**Values of cohesive energies calculated for crystals with the wurtzite structure**

The cohesive energies reported here for 12 crystals with the wurtzite structure are calculated values. They were obtained with VASP 6.6.1, using RPA@HF. The structures used here were obtained from a previous relaxation with r2SCAN. The mean atomic mass is given for reference and is derived from the chemical formula alone.

```
crystal  cohesive energy (eV/atom)  mean atomic mass (u)
BeO                            6.0                  12.5
AlN                            5.5                  20.5
BP                             4.9                  20.9
MgO                            4.8                  20.2
BAs                            4.3                  42.9
GaN                            4.1                  41.9
AlP                            4.0                  29.0
BSb                            3.7                  66.3
AlAs                           3.5                  51.0
MgSe                           3.4                  51.6
GaP                            3.4                  50.3
AlSb                           3.1                  74.4
```

- Where the cohesive energy is higher, the mean atomic mass is mostly lower.
- An exception to this trend is BSb: its cohesive energy is higher than that of GaP (3.7 eV/atom vs 3.4 eV/atom), yet its mean atomic mass is higher (66.3 u vs 50.3 u).
- The cohesive energy ranges from 3.1 eV/atom for AlSb to 6.0 eV/atom for BeO.